Below are the work function, surface energy and density of states near the Fermi level of 12 films with (100) faces that contain nitrogen. None of these values is measured: each was calculated with LDA, using VASP.

| crystal | crystal structure | film | work function (eV) | surface energy (J/m²) | DOS within 0.2 eV of the Fermi level (states/eV per atom) |
|---|---|---|---|---|---|
| Cu2IN(100) | I-4m2 | 7.1 Å | 5.446 | 0.471 | 0.5 |
| Al2GaAsN2(100) | I-4m2 | 6.8 Å | 3.877 | 1.053 | 0.1 |
| LaNiBN(100) | P4/nmm | 7.4 Å | 3.228 | 1.878 | 0.5 |
| Hf4CN2(100) | I4/mmm | 6.7 Å | 3.185 | 2.002 | 0.5 |
| Ti3MoN2(100) | Imm2 | 8.2 Å | 3.864 | 2.297 | 0.8 |
| WMoN2(100) | Pnnm | 9.8 Å | 4.811 | 2.487 | 0.5 |
| ZrTiN(100) | Pmn2_1 | 6.3 Å | 3.340 | 2.675 | 1.0 |
| Nb2MoN3(100) | Cmcm | 13.1 Å | 4.153 | 2.884 | 0.4 |
| Zr6CN5(100) | C2/m | 9.7 Å | 2.934 | 2.927 | 0.4 |
| ZrHf3N4(100) | Imm2 | 6.2 Å | 4.095 | 3.050 | 0.6 |
| HfTi5N6(100) | C2/m | 13.5 Å | 3.563 | 3.196 | 0.4 |
| TaNbN2(100) | Imm2 | 8.7 Å | 4.501 | 3.520 | 0.5 |

Knowing the surface energy of a crystal in this table tells us little about its work function. The surface energy ranges from 0.471 J/m² for Cu2IN(100) to 3.520 J/m² for TaNbN2(100).